# Calculated distance to the site's neighbours and change in volume per atom of antimony-doped crystals

Here we collect the distance to the site's neighbours and change in volume per atom of 8 antimony-doped crystals. The values come from calculations with PET-OMAD-S, run in UPET.

```
crystal   crystal structure                      defect  mean distance to neighbours (Å)  change in volume (%)
MoSiC2                 P3m1  Sb-doped, cell of 48 atoms                             2.07                 1.694
Si2GeC                P-4m2  Sb-doped, cell of 32 atoms                             2.47                 1.918
NiAs                 Cmc2_1  Sb-doped, cell of 36 atoms                             2.55                 1.157
Si7Ge                    R3  Sb-doped, cell of 32 atoms                             2.61                 1.415
Ge                 P6_3/mmc  Sb-doped, cell of 32 atoms                             2.63                 2.063
Si3Ge5                   Cm  Sb-doped, cell of 32 atoms                             2.64                 2.191
Si5Ge6Sn               Pmm2  Sb-doped, cell of 24 atoms                             2.68                 2.170
NbReSi                P-62m  Sb-doped, cell of 27 atoms                             2.68                 3.477
```

In most cases, a larger change in volume per atom comes with a larger distance to the site's neighbours. Sb-doped MoSiC2 and Sb-doped NiAs break the pattern. The change in volume per atom is 1.694 % for Sb-doped MoSiC2 and 1.157 % for Sb-doped NiAs. The distance to the site's neighbours is 2.07 Å for Sb-doped MoSiC2 and 2.55 Å for Sb-doped NiAs, so that of Sb-doped MoSiC2 is smaller. Sb-doped Si2GeC and Sb-doped Si7Ge are another exception. Sb-doped Si2GeC has the larger change in volume per atom, with 1.918 % against 1.415 %. Yet its distance to the site's neighbours is smaller than that of Sb-doped Si7Ge, with 2.47 Å against 2.61 Å.